Table of mean nearest-neighbour distance, effective hole mass and lattice parameter b for crystals of space group P2_1/c that contain sulfur

The table lists 6 crystals of space group P2_1/c that contain sulfur with their mean nearest-neighbour distance, effective hole mass and lattice parameter b. We calculate all values with rev-vdW-DF2 in Quantum ESPRESSO.

| crystal | mean nearest-neighbour distance (Å) | hole mass (mₑ) | b (Å) |
|---|---|---|---|
| SiS2 | 2.1501 | 1.407 | 7.79 |
| P2S3 | 2.1592 | 1.203 | 9.50 |
| As2S3 | 2.2951 | 0.843 | 9.54 |
| GeSeS | 2.3023 | 0.453 | 8.31 |
| GeSnS3 | 2.3239 | 0.783 | 10.11 |
| Ge2SeS | 2.4895 | 0.565 | 10.83 |

At the top of the effective hole mass scale stands SiS2, with 1.407 mₑ. At the bottom stands GeSeS, with 0.453 mₑ. The mean nearest-neighbour distance and the effective hole mass tend to move in opposite directions. A larger mean nearest-neighbour distance usually goes with a smaller effective hole mass. An exception is GeSnS3 against GeSeS. Its mean nearest-neighbour distance is larger (2.3239 Å against 2.3023 Å), yet its effective hole mass is larger (0.783 mₑ against 0.453 mₑ). The mean effective hole mass is 0.600 mₑ for the 3 crystals that contain germanium and 1.151 mₑ for all others. Compare As2S3 with GeSeS. The mean nearest-neighbour distance is almost equal (2.2951 Å and 2.3023 Å). The effective hole mass is not (0.843 mₑ and 0.453 mₑ).